## Point defects in crystals that contain yttrium: distance to the site's neighbours, substitution energy and change in volume per atom

I ran LDA calculations in VASP on 7 point defects in crystals that contain yttrium to get their distance to the site's neighbours, substitution energy and change in volume per atom. The table gives the results.

| crystal | crystal structure | defect | mean distance to neighbours (Å) | substitution energy (eV) | change in volume (%) |
|---|---|---|---|---|---|
| YScAl2N4 | P2/m | Zn-doped, cell of 32 atoms | 2.2251 | 3.6 | 0.85 |
| YTaC2 | R-3m | Hf-doped, cell of 28 atoms | 2.2796 | -0.1 | 0.95 |
| BaY2O4 | spinel | Cs-doped, cell of 56 atoms | 2.6126 | 5.0 | 0.76 |
| Y4P2S3 | P-6m2 | Cl-doped, cell of 27 atoms | 2.6680 | -0.1 | -0.44 |
| La3YO6 | P3m1 | N-doped, cell of 30 atoms | 2.6899 | 5.7 | 0.57 |
| LaY3Se4 | Pm-3m | Sr-doped, cell of 32 atoms | 2.8568 | 0.0 | 0.08 |
| YAg2 | I4/mmm | Ta-doped, cell of 27 atoms | 2.8767 | 2.6 | -2.02 |

As a rule, a larger distance to the site's neighbours goes with a smaller change in volume per atom in this table. Compare Hf-doped YTaC2 with Zn-doped YScAl2N4: the first has the larger distance to the site's neighbours (2.2796 Å against 2.2251 Å) and still the larger change in volume per atom (0.95 % against 0.85 %).